What follows is a table of maximum atomic spin moment, Fermi velocity and density of states near the Fermi level for 10 crystals of two elements, computed with SIESTA 5.4.2 at the vdW-DF-C09 level. The calculations start from crystal structures that had previously been relaxed with PBE. The mean atomic mass listed here follows from the formula and is therefore independent of the calculations.

```
crystal   structure  mean atomic mass (u)  max. spin moment of an atom (μB)  mean Fermi velocity (×10⁵ m/s)  DOS within 0.2 eV of the Fermi level (states/eV per atom)
Ti3Ag    Cu3Au type                  62.9                             0.000                             1.6                                                      1.838
NiPt           R-3m                 126.9                             0.783                             3.2                                                      1.575
Co2Ru     CdI2 type                  73.0                             1.374                             3.1                                                      1.526
CoRh           R-3m                  80.9                             1.753                             3.4                                                      1.597
CoPt           R-3m                 127.0                             1.862                             3.7                                                      1.126
FeMo2          Fmmm                  82.6                             2.198                             5.2                                                      0.696
FeNi        WC type                  57.3                             2.507                             3.3                                                      0.878
FeNi           R-3m                  57.3                             2.515                             3.4                                                      0.913
FeNi           C2/m                  57.3                             2.590                             3.0                                                      0.878
FeNi         P4/mmm                  57.3                             2.601                             4.6                                                      0.637
```

The maximum atomic spin moment is largest for FeNi (P4/mmm), with 2.601 μB, and smallest for Ti3Ag, with 0.000 μB. A higher density of states near the Fermi level mostly goes together with a smaller maximum atomic spin moment in this set, with some exceptions.

Set against FeMo2, FeNi (R-3m) breaks the pattern: with 0.913 states/eV per atom its density of states near the Fermi level is higher than the 0.696 states/eV per atom of FeMo2, but with 2.515 μB its maximum atomic spin moment is larger than the 2.198 μB of FeMo2. The 5 crystals that contain iron have a mean maximum atomic spin moment of 2.482 μB, compared with 1.154 μB for the rest.